Below are 16 point defects in crystals that contain molybdenum with their defect formation energy and maximum shift of a host atom. We computed them with SevenNet-0, using SevenNet 0.13.0.

```
crystal,crystal structure,defect,defect formation energy (eV),max. shift of a host atom (Å)
TiMoN,P3m1,"Ti-on-Mo antisite, cell of 27 atoms",-1.49,0.032
NbMoN2,Pmm2,"Nb-on-Mo antisite, cell of 32 atoms",-1.27,0.037
CoNi3MoSi7,R3m,"Co interstitial, cell of 37 atoms",-0.50,2.450
Co4WMo,F-43m,"Mo-on-Co antisite, cell of 24 atoms",0.01,0.170
HfTiMo2Si4,Pm,"Hf-on-Ti antisite, cell of 32 atoms",0.42,0.092
IrMo,R-3m,"C interstitial, cell of 33 atoms",0.79,0.187
OsMo3,Pm-3n,"Os-on-Mo antisite, cell of 32 atoms",0.88,0.027
W6MoN7,Cm,"N vacancy (site 4 of 7), cell of 41 atoms",0.94,0.123
KAgMo2C2,P-6m2,"C vacancy, cell of 23 atoms",0.95,0.248
WMoN2,P6_3/mmc,"N vacancy, cell of 31 atoms",1.16,0.104
WMo2C3,P-6m2,"H interstitial, cell of 25 atoms",1.77,0.073
W2MoSi5Ge,Cm,"Si-on-W antisite (next to 1 Ge and 9 Si), cell of 27 atoms",1.92,0.060
Nb3MoN4,Pmm2,"Nb vacancy (site 3 of 3), cell of 31 atoms",2.00,0.083
WMoS4,–,"S vacancy (next to 1 Mo and 2 W), sheet, cell of 35 atoms",2.70,0.086
NbW3Mo3,R3m,"Nb vacancy, cell of 27 atoms",3.02,0.123
CrMoC2,P6_3/mmc,"Cr vacancy, cell of 31 atoms",3.16,0.187
```

There is no clear trend between maximum shift of a host atom and defect formation energy among these crystals. Of all crystals here, the Cr vacancy in CrMoC2 has the highest defect formation energy (3.16 eV) and the Ti-on-Mo antisite in TiMoN the lowest defect formation energy (−1.49 eV). Defect energies are for neutral defects, with atoms exchanged with the pure elements.